**Point defects in crystals that contain indium: calculated maximum shift of a host atom, gap between filled and empty levels, defect formation energy and outward shift of the neighbours**

Using the unnamed code with r2SCAN+D3(BJ)-ATM, the maximum shift of a host atom, gap between filled and empty levels, defect formation energy and outward shift of the neighbours were calculated for 7 point defects in crystals that contain indium, and the table below presents them side by side.

<table>
<tr><th>crystal</th><th>crystal structure</th><th>defect</th><th>max. shift of a host atom (Å)</th><th>gap between filled and empty levels (eV)</th><th>defect formation energy (eV)</th><th>mean outward shift of neighbours (Å)</th></tr>
<tr><td>GaIn5Sb2P4</td><td>C222</td><td>In vacancy (site 3 of 3), cell of 23 atoms</td><td>0.23</td><td>0.000</td><td>3.745</td><td>-0.2</td></tr>
<tr><td>Ga3InSb3As</td><td>Amm2</td><td>Ga vacancy (next to 2 As and 2 Sb), cell of 31 atoms</td><td>0.29</td><td>0.000</td><td>2.262</td><td>-0.2</td></tr>
<tr><td>Sc5InN6</td><td>P2/m</td><td>In-on-Sc antisite (site 2 of 3), cell of 24 atoms</td><td>0.06</td><td>1.380</td><td>4.716</td><td>0.0</td></tr>
<tr><td>AlGaInAs3</td><td>Cm</td><td>In-on-Al antisite (site 2 of 2), cell of 36 atoms</td><td>0.15</td><td>1.050</td><td>0.580</td><td>0.1</td></tr>
<tr><td>Al2In2AsP3</td><td>Amm2</td><td>As-on-Al antisite (next to 4 P), cell of 32 atoms</td><td>0.17</td><td>0.504</td><td>2.959</td><td>0.1</td></tr>
<tr><td>GaInSeS</td><td>P3m1</td><td>Se-on-S antisite (next to 3 In), cell of 32 atoms</td><td>0.03</td><td>1.063</td><td>0.268</td><td>0.0</td></tr>
<tr><td>AlGa2InO6</td><td>R3</td><td>In-on-Al antisite, cell of 40 atoms</td><td>0.23</td><td>3.393</td><td>4.210</td><td>0.2</td></tr>
</table>

On the whole, the gap between filled and empty levels and the outward shift of the neighbours rise together: where the gap between filled and empty levels is larger, the outward shift of the neighbours is mostly larger too, with some exceptions. The In-on-Sc antisite in Sc5InN6 and the In-on-Al antisite in AlGaInAs3 run against this tendency. The In-on-Sc antisite in Sc5InN6 has the larger gap between filled and empty levels (1.380 eV against 1.050 eV), while its outward shift of the neighbours of 0.0 Å is smaller than the 0.1 Å of the In-on-Al antisite in AlGaInAs3. The same reversal appears when the Se-on-S antisite in GaInSeS is compared with the As-on-Al antisite in Al2In2AsP3. The gap between filled and empty levels of the Se-on-S antisite in GaInSeS, 1.063 eV, is larger than that of the As-on-Al antisite in Al2In2AsP3, 0.504 eV, whereas the outward shift of the neighbours of the Se-on-S antisite in GaInSeS is smaller, at 0.0 Å against 0.1 Å. If we separate out the 3 crystals that contain aluminium, their mean gap between filled and empty levels is 1.649 eV, while the others average 0.611 eV.